For 9 bismuth-doped crystals, the distance to the site's neighbours, maximum atomic spin moment and substitution energy given below were obtained from r2SCAN+rVV10 calculations performed with the unnamed plane-wave code.

| crystal | crystal structure | defect | mean distance to neighbours (Å) | max. spin moment of an atom (μB) | substitution energy (eV) |
|---|---|---|---|---|---|
| MoO3 | P2_1/m | Bi-doped, cell of 32 atoms | 2.04 | 0.88 | 7.63 |
| MgVO3 | Cmcm | Bi-doped, cell of 40 atoms | 2.09 | 0.81 | 5.00 |
| Li2TiF6 | P4_2/mnm | Bi-doped, cell of 36 atoms | 2.12 | 0.14 | 8.22 |
| TiZnO3 | R3c | Bi-doped, cell of 40 atoms | 2.13 | 0.14 | 7.84 |
| Sr4SnO6 | R-3c | Bi-doped, cell of 44 atoms | 2.24 | 0.15 | 3.26 |
| PdGeS3 | C2/m | Bi-doped, cell of 30 atoms | 2.62 | 0.25 | 1.70 |
| GeSb2Te2Se2 | – | Bi-doped, sheet, cell of 28 atoms | 2.97 | 0.09 | 0.72 |
| ZnTe | wurtzite | Bi-doped, cell of 36 atoms | 3.05 | 0.30 | 2.78 |
| ZnAg2I4 | Pmn2_1 | Bi-doped, cell of 28 atoms | 3.15 | 0.42 | 1.87 |

In general, a larger distance to the site's neighbours is accompanied by a lower substitution energy. One departure from the trend involves Bi-doped Li2TiF6 and Bi-doped MoO3: Bi-doped Li2TiF6 has the larger distance to the site's neighbours of the two (2.12 Å versus 2.04 Å) but the higher substitution energy (8.22 eV versus 7.63 eV). Bi-doped TiZnO3 and Bi-doped MgVO3 likewise do not follow the tendency. With 2.13 Å, the distance to the site's neighbours of Bi-doped TiZnO3 is larger than the 2.09 Å of Bi-doped MgVO3, but its substitution energy (7.84 eV) is higher than that of Bi-doped MgVO3 (5.00 eV).